# Crystals of space group Pmmm: lattice parameter b, density and band gap

For this exercise, 7 crystals of space group Pmmm were calculated with r2SCAN+D3(BJ) in the unnamed plane-wave code, and the table gives their lattice parameter b, density and band gap. No calculation is needed for the mean atomic mass, which is determined by the formula alone.

| crystal | b (Å) | mean atomic mass (u) | density (g/cm³) | band gap (eV) |
|---|---|---|---|---|
| Ti3VSi4 | 4.1500 | 38 | 4.66 | 0.000 |
| Y3Sc4AlN8 | 6.5123 | 37 | 4.98 | 0.477 |
| Ti3NbSi4 | 4.2926 | 44 | 5.01 | 0.000 |
| Ti3TaSi4 | 4.3079 | 55 | 6.28 | 0.000 |
| Y3Sc4InN8 | 6.5809 | 42 | 5.50 | 0.636 |
| Y3Sc4GaN8 | 6.5164 | 39 | 5.29 | 0.539 |
| HfTi3Si4 | 4.2687 | 54 | 6.07 | 0.000 |

The lattice parameter b ranges from 4.1500 Å for Ti3VSi4 up to 6.5809 Å for Y3Sc4InN8. On the whole, a larger lattice parameter b goes with a larger band gap in this table.